Below are 9 crystals that contain rhenium with their volume per atom and formation energy. All values were calculated with vdW-DF-C09 using SIESTA.

```
crystal            volume per atom (Å³)  formation energy (eV/atom)
SrReO3 (P6_3mc)                    13.9                      −2.206
ReWSe2S2 (P3m1)                    18.6                      −0.535
ReMo3S8 (Pmm2)                     17.2                      −1.111
ReSnSe2S2 (P3m1)                   21.1                      −0.186
TiReMo2S8 (Imm2)                   17.4                      −1.185
ReWTeS3 (P2_1/m)                   19.0                      −0.653
BaReO3 (P6_3mc)                    14.9                      −2.270
Re3MoO12 (P4/mmm)                  13.3                      −1.975
ReMoSe2S2 (P3m1)                   18.5                      −0.600
```

As a rule, a higher formation energy goes with a larger volume per atom, though not in every case. An exception: Re3MoO12, with formation energy −1.975 eV/atom, has a volume per atom of 13.3 Å³, while BaReO3, with formation energy −2.270 eV/atom, has 14.9 Å³. So Re3MoO12 has the higher formation energy, but its volume per atom is smaller. The largest volume per atom in the table belongs to ReSnSe2S2 (21.1 Å³), the smallest to Re3MoO12 (13.3 Å³). Calculations of this kind do not show whether all of these crystals can be made. Some exist only on paper.